**Calculated band gap, density and mean nearest-neighbour distance of crystals that contain sulfur**

This section reports band gap, density and mean nearest-neighbour distance of 12 crystals that contain sulfur, computed with rSCAN in VASP 6.6.1. The mean atomic mass requires no calculation beyond the formula of each crystal.

| crystal | structure | band gap (eV) | density (g/cm³) | mean atomic mass (u) | mean nearest-neighbour distance (Å) |
|---|---|---|---|---|---|
| HgS | zinc blende | 0.000 | 7.387 | 116.3 | 2.5705 |
| La2TeS | P4/mmm | 0.000 | 6.027 | 109.4 | 3.1108 |
| Sn2TeS | P4/mmm | 0.000 | 5.740 | 99.3 | 3.0617 |
| In2TeS | Fmmm | 0.173 | 5.350 | 97.3 | 2.8261 |
| Cs2Na2TeS | P4mm | 2.598 | 3.708 | 78.6 | 3.1842 |
| Ag6SbPS6 | R3 | 1.260 | 5.360 | 70.9 | 2.3552 |
| La2SO2 | P-3m1 | 3.372 | 5.756 | 68.4 | 2.5386 |
| Zn5TeSeS3 | Imm2 | 1.599 | 4.793 | 63.0 | 2.3998 |
| Mg2ZnCdSeS3 | Amm2 | 2.101 | 3.586 | 50.2 | 2.4382 |
| MgGeCS | Pmm2 | 0.775 | 3.501 | 35.3 | 2.1047 |
| Ca3CS | Pm-3m | 0.000 | 2.334 | 32.9 | 2.6473 |
| TiSO5 | Pnma | 2.564 | 2.784 | 22.8 | 1.5510 |

A larger mean nearest-neighbour distance mostly goes with a higher mean atomic mass in this set. A counterexample is Ca3CS against Ag6SbPS6: its mean nearest-neighbour distance is larger (2.6473 Å against 2.3552 Å), but its mean atomic mass of 32.9 u is lower than the 70.9 u of Ag6SbPS6. One more exception is given by Cs2Na2TeS and HgS. Although the mean nearest-neighbour distance of Cs2Na2TeS is larger (3.1842 Å compared with 2.5705 Å), the mean atomic mass of Cs2Na2TeS is lower (78.6 u compared with 116.3 u). Cs2Na2TeS has the largest mean nearest-neighbour distance in this set (3.1842 Å). The smallest value is that of TiSO5 (1.5510 Å).